# Density, Debye temperature and elastic constant C11 in a set of crystals that contain gallium

For 17 crystals that contain gallium, the table lists the density, Debye temperature and elastic constant C11 as computed with MACE-MPA-0. I ran all calculations in MACE 0.3.16.

| crystal | density (g/cm³) | elastic Debye temperature (K) | C11 (GPa) |
|---|---|---|---|
| LiGaS2 (P3m1) | 2.823 | 334.83 | 76.8 |
| AlGaBi2O6 (R3) | 8.378 | 349.72 | 240.0 |
| Ba2GaOsO6 (Fm-3m) | 7.834 | 398.88 | 190.2 |
| GaIn3Sb4 (P-43m) | 5.434 | 191.65 | 57.9 |
| GaIn3Sb4 (R3m) | 5.416 | 189.70 | 72.9 |
| Al4GaAs3P2 (I-4m2) | 3.455 | 393.25 | 145.8 |
| AlGa5Sb3As3 (P3m1) | 5.019 | 260.55 | 90.4 |
| TiGaCo2 (P4/mmm) | 7.854 | 440.75 | 257.9 |
| YScGaN3 (P3m1) | 5.715 | 536.90 | 306.9 |
| ScGa5N6 (R3) | 5.502 | 565.59 | 275.7 |
| AlGa3Ag4O8 (P-3m1) | 6.725 | 427.03 | 229.7 |
| Ga2CO (P-6m2) | 5.646 | 446.79 | 222.6 |
| NaEuGa6 (P4/mmm) | 5.991 | 231.48 | 62.2 |
| AlGaAu (P4mm) | 8.688 | 141.93 | 66.8 |
| Y4GaAgHg2 (R-3m) | 7.831 | 202.75 | 101.5 |
| Sc2AlGaSe6 (R3) | 4.638 | 276.22 | 94.4 |
| GaAuSe2 (P3m1) | 6.693 | 120.07 | 50.2 |

I observe a tendency for the elastic constant C11 to increase along with the Debye temperature, with some exceptions. An exception: LiGaS2 has a higher Debye temperature than Y4GaAgHg2 (334.83 K against 202.75 K), yet its elastic constant C11 of 76.8 GPa is lower than the 101.5 GPa of Y4GaAgHg2. Ba2GaOsO6 is a further exception: its Debye temperature is higher than that of AlGaBi2O6 (398.88 K against 349.72 K), yet its elastic constant C11 is lower than that of AlGaBi2O6 (190.2 GPa against 240.0 GPa). At the upper end of the elastic constant C11 values lies YScGaN3 with 306.9 GPa. At the lower end lies GaAuSe2 with 50.2 GPa.